For 8 point defects in crystals that contain molybdenum, density of states near the Fermi level and maximum atomic spin moment were calculated with LDA in SIESTA, and the table gives the results. All calculations use structures relaxed with PBE+D3(BJ).

```
crystal,crystal structure,defect,DOS within 0.4 eV of the Fermi level (states/eV per atom),max. spin moment of an atom (μB)
VWMo2S8,Pmm2,"Mo vacancy (site 2 of 2), cell of 23 atoms",0.6,0.002
TaMoS4,P-3m1,"Cr-doped, cell of 36 atoms",0.3,0.046
VMoSe2S2,P3m1,"S vacancy (next to 3 Mo), cell of 23 atoms",0.5,0.033
VMoSe3S,P3m1,"Se vacancy (site 3 of 3), cell of 23 atoms",0.4,0.688
TaMoSe2S2,P-6m2,"Fe-doped, −3% biaxial strain in the (0001) plane, cell of 24 atoms",0.6,1.392
VMoS4,P-6m2,"Cl-doped, cell of 24 atoms",0.4,0.000
TiMoTe2S2,P-6m2,"Sb-doped, cell of 24 atoms",0.6,0.000
NbMoSe2S2,P-6m2,"Fe-doped, cell of 24 atoms",0.5,1.120
```

Across these crystals, maximum atomic spin moment and density of states near the Fermi level appear unrelated. Averaged over the 4 crystals that contain selenium, the maximum atomic spin moment is 0.808 μB, against 0.012 μB for the rest.